The following table gives calculated density and mean nearest-neighbour distance for 9 crystals of space group P3m1. The calculations used rev-vdW-DF2 and were carried out with CP2K. The column of mean atomic mass is computed from composition, not from the calculations.

```
crystal,mean atomic mass (u),density (g/cm³),mean nearest-neighbour distance (Å)
Si2C,22.73,2.915,1.975
GaAlAs2,61.64,4.334,2.481
InAlN2,42.45,5.314,1.966
TiMoTe2S2,77.19,5.663,2.556
HfTaSnS6,74.50,5.769,2.542
Hf3TeSe3S2,107.12,7.230,2.639
HfReSe2S2,97.79,7.713,2.519
Ta2Se3S,105.15,8.125,2.565
HfPbCO,103.42,9.271,2.144
```

The mean atomic mass and the mean nearest-neighbour distance broadly increase together: where the mean atomic mass is higher, the mean nearest-neighbour distance is usually larger. One case that departs from this is HfPbCO, whose mean atomic mass of 103.42 u exceeds the 74.50 u of HfTaSnS6, while its mean nearest-neighbour distance of 2.144 Å is smaller than the 2.542 Å of HfTaSnS6.